Here we have 12 crystals of space group P-4m2, and the table gives their mean nearest-neighbour distances as we calculate them with SevenNet-l3i5 in SevenNet. The formula alone fixes the mean atomic mass, so that column needs no calculation.

| crystal | mean nearest-neighbour distance (Å) | mean atomic mass (u) |
|---|---|---|
| Al2O3 | 1.951 | 20 |
| Ga2O3 | 2.043 | 37 |
| GeSnO4 | 1.939 | 43 |
| Hf4SiGeSn2O16 | 1.880 | 55 |
| In2O3 | 2.223 | 56 |
| Al2Ni2CuRu | 2.449 | 56 |
| Mn3GaFe3As | 2.555 | 60 |
| V2CoNiGe2 | 2.380 | 61 |
| MnFe3CoPd3 | 2.585 | 75 |
| Zr2CuSb3 | 2.903 | 102 |
| GeSn3 | 2.732 | 107 |
| HgCdTe2 | 2.874 | 142 |

The mean nearest-neighbour distance runs from 1.880 Å for Hf4SiGeSn2O16 up to 2.903 Å for Zr2CuSb3. When the mean nearest-neighbour distance goes up, the mean atomic mass mostly goes up with it. Compare Al2O3 with Hf4SiGeSn2O16. With 1.951 Å against 1.880 Å, Al2O3 has the larger mean nearest-neighbour distance, yet its mean atomic mass of 20 u comes out lower than the 55 u we find for Hf4SiGeSn2O16.